**Table of distance to the site's neighbours and change in volume per atom for point defects in crystals that contain tin**

With the unnamed code, the distance to the site's neighbours and change in volume per atom were computed at the r2SCAN+D3(BJ) level for 19 point defects in crystals that contain tin, which are collected in the following table.

| crystal | crystal structure | defect | mean distance to neighbours (Å) | change in volume (%) |
|---|---|---|---|---|
| SnS2 | CdI2 type | Li-doped, cell of 27 atoms | 2.601 | -5.7 |
| Hf2SnSe3S3 | P3m1 | Al-doped, cell of 36 atoms | 2.472 | -3.0 |
| TiPt2SnSe8 | P3m1 | Al-doped, cell of 48 atoms | 2.569 | -2.6 |
| SnSe2 | CdI2 type | Sc-doped, cell of 27 atoms | 2.715 | -2.2 |
| MgSnO2 | Pm | Al-doped, cell of 24 atoms | 1.803 | -2.1 |
| HfSnSe2S2 | P3m1 | N-doped, cell of 24 atoms | 2.060 | -1.9 |
| Ge3Sn | Pmn2_1 | Al-doped, cell of 32 atoms | 2.464 | -1.5 |
| HfSnS4 | P-3m1 | In-doped, cell of 24 atoms | 2.604 | -0.9 |
| NbSnSeS3 | Cm | As-doped, cell of 36 atoms | 2.475 | -0.5 |
| ZnSnP2 | I-42d | Mg-doped, cell of 40 atoms | 2.503 | -0.5 |
| ZrSnSe2S2 | P3m1 | Nb-doped, cell of 24 atoms | 2.563 | -0.2 |
| TiSnSe2S2 | P3m1 | Ta-doped, cell of 24 atoms | 2.536 | -0.2 |
| HfSn2SeS5 | P3m1 | Cl-doped, cell of 36 atoms | 2.737 | 0.0 |
| CdSnTe3 | R3m | 14.3% Sb | 3.087 | 0.1 |
| Si2SnC3 | Cm | Ga-doped, cell of 24 atoms | 2.042 | 1.3 |
| Cu2ZnSnSe4 | I-4 | Al-doped, cell of 32 atoms | 2.417 | 2.2 |
| CaSnO3 | R-3 | Se-doped, cell of 40 atoms | 2.590 | 3.4 |
| SnSeS | P2/m | I-doped, cell of 24 atoms | 3.037 | 4.1 |
| Al2Ga2SnO8 | C2/m | 6.25% Cl | 2.463 | 7.3 |

Of all entries, Al2Ga2SnO8 with 6.25% Cl has the largest change in volume per atom, at 7.3 %, and Li-doped SnS2 the smallest, at -5.7 %. In this table, the distance to the site's neighbours does not follow the change in volume per atom in any clear way. The 3 crystals that contain oxygen have a mean change in volume per atom of 2.9 %, the remaining ones a mean of -0.7 %.